Calculated outward shift of the neighbours, density of states near the Fermi level and maximum shift of a host atom of aluminium vacancies

This section collects outward shift of the neighbours, density of states near the Fermi level and maximum shift of a host atom for 8 aluminium vacancies. All values are my own r2SCAN results from VASP 6.6.1.

| crystal | crystal structure | defect | mean outward shift of neighbours (Å) | DOS within 0.4 eV of the Fermi level (states/eV per atom) | max. shift of a host atom (Å) |
|---|---|---|---|---|---|
| Al2Cu | antifluorite | Al vacancy, cell of 23 atoms | 0.0 | 0.3 | 0.029 |
| ScAl3 | Cu3Au type | Al vacancy, cell of 31 atoms | 0.0 | 0.3 | 0.029 |
| AlPt3 | I4/mcm | Al vacancy, cell of 31 atoms | 0.0 | 0.6 | 0.051 |
| BaAl4 | I4/mmm | Al vacancy (5-fold site), cell of 44 atoms | 0.0 | 0.3 | 0.113 |
| Ti3Al8Mo | Imm2 | Al vacancy (site 1 of 8), cell of 23 atoms | 0.0 | 0.5 | 0.090 |
| NbAl6W | C2/m | Al vacancy (next to 8 Al, 3 Nb and 1 W), cell of 23 atoms | -0.1 | 0.2 | 0.170 |
| LiAl2Rh | Heusler | Al vacancy, cell of 31 atoms | -0.1 | 0.4 | 0.240 |
| Al2Pd | antifluorite | Al vacancy, cell of 47 atoms | -0.1 | 0.3 | 0.125 |

Where the outward shift of the neighbours is larger, the maximum shift of a host atom tends to be smaller.